Listed here are 14 crystals that contain aluminium together with their elastic constant C33, maximum zone-centre phonon frequency without LO shift, shear modulus and bulk modulus, each value having been calculated at the PET-OMat-S level in UPET.

| crystal | C33 (GPa) | max. phonon at Γ, no LO shift (cm⁻¹) | shear modulus (GPa) | bulk modulus (GPa) |
|---|---|---|---|---|
| AlB4P4N (R3m) | 379.7 | 875.91 | 135 | 154.6 |
| Al6PN5 (P3m1) | 311.4 | 809.54 | 90 | 153.4 |
| Cr3Al4C6 (R-3m) | 288.9 | 831.82 | 97 | 179.4 |
| NbAl6W (P4/mmm) | 280.9 | 367.23 | 78 | 130.7 |
| Zr3HfAl2C2 (P3m1) | 237.5 | 576.83 | 86 | 122.3 |
| Al5PtRh4 (P4/m) | 225.9 | 345.08 | 78 | 187.2 |
| TiAl2Ag (R3m) | 209.3 | 316.90 | 36 | 92.2 |
| TaAl2Ni (I-4m2) | 202.0 | 366.89 | 49 | 145.1 |
| Al3CoNiCu (P4mm) | 185.7 | 353.27 | 70 | 144.8 |
| MnAl2FeSn2 (P-4m2) | 163.5 | 303.26 | 42 | 78.0 |
| Mn3ZnAl5Cu3 (P4mm) | 144.7 | 321.29 | 65 | 127.3 |
| Al3AsP2 (I-4m2) | 116.6 | 431.85 | 44 | 77.1 |
| AlIn2Sb2N (P3m1) | 98.4 | 655.20 | 14 | 46.4 |
| CsSrAl7Ge (P4mm) | 77.4 | 316.54 | 14 | 42.6 |

Among the crystals in the table, AlB4P4N has the highest maximum zone-centre phonon frequency without LO shift, at 875.91 cm⁻¹, while MnAl2FeSn2 has the lowest, at 303.26 cm⁻¹. A higher shear modulus is usually accompanied by a higher maximum zone-centre phonon frequency without LO shift in this table.

Not every pair follows the trend. Al5PtRh4, whose shear modulus is higher than that of AlIn2Sb2N (78 GPa versus 14 GPa), has a maximum zone-centre phonon frequency without LO shift of 345.08 cm⁻¹, which is lower than the 655.20 cm⁻¹ found for AlIn2Sb2N. Averaged over the 3 crystals that contain nitrogen, the maximum zone-centre phonon frequency without LO shift is 780.22 cm⁻¹. For the remaining crystals the average is 411.91 cm⁻¹.

Whether each of these crystals can actually be made is not settled by such calculations, and some are known only on paper.